Crystals of space group P-6m2 that contain phosphorus: lattice parameter a, density and minimum direct gap

The table below lists lattice parameter a, density and minimum direct gap for 6 crystals of space group P-6m2 that contain phosphorus, calculated with rev-vdW-DF2 in CP2K 2026.2. The column for mean atomic mass is obtained from the formula of each crystal and not from the calculations.

```
crystal    a (Å)  mean atomic mass (u)  density (g/cm³)  minimum direct gap (eV)
Ba2TlPCl2  4.499                  96.8            4.571                     0.49
BaLiP      4.405                  58.4            3.849                     0.62
In2PCl     4.215                  74.0            3.559                     0.66
Ga2PCl     3.869                  51.5            2.927                     0.65
AlBPN      3.170                  20.7            2.308                     0.61
B2PN       2.920                  16.7            2.267                     0.58
```

- Without exception, a crystal with a higher rank in density also ranks higher in lattice parameter a.
- Averaged over the 3 crystals that contain chlorine, the lattice parameter a is 4.194 Å, against 3.498 Å for the remaining crystals.
- The lattice parameter a ranges from 2.920 Å for B2PN to 4.499 Å for Ba2TlPCl2.